# Crystals that contain zinc: calculated Poisson's ratio and maximum zone-centre phonon frequency without LO shift

Using CP2K 2026.2 with PBE+D3(BJ), we calculated the Poisson's ratio and maximum zone-centre phonon frequency without LO shift of 6 crystals that contain zinc, and the results are collected in the table. Mean atomic mass is not a calculated result but follows from the chemical formula.

<table>
<tr><th>crystal</th><th>structure</th><th>Poisson's ratio</th><th>mean atomic mass (u)</th><th>max. phonon at Γ, no LO shift (cm⁻¹)</th></tr>
<tr><td>ZnAu</td><td>CsCl type</td><td>0.419</td><td>131.2</td><td>159.0</td></tr>
<tr><td>ZnHgSe2</td><td>P3m1</td><td>0.356</td><td>106.0</td><td>209.3</td></tr>
<tr><td>ZnSe</td><td>wurtzite</td><td>0.314</td><td>72.2</td><td>222.0</td></tr>
<tr><td>ZnO</td><td>rock salt</td><td>0.331</td><td>40.7</td><td>226.9</td></tr>
<tr><td>ZnHgS2</td><td>P6_3mc</td><td>0.355</td><td>82.5</td><td>333.4</td></tr>
<tr><td>ZnGeN2</td><td>R3m</td><td>0.284</td><td>41.5</td><td>738.7</td></tr>
</table>

Values of Poisson's ratio range from 0.284 for ZnGeN2 up to 0.419 for ZnAu. In general, a higher Poisson's ratio goes with a higher mean atomic mass in this table. Consider ZnO and ZnSe. Although the Poisson's ratio of ZnO is higher (0.331 against 0.314), its mean atomic mass is lower: 40.7 u against 72.2 u.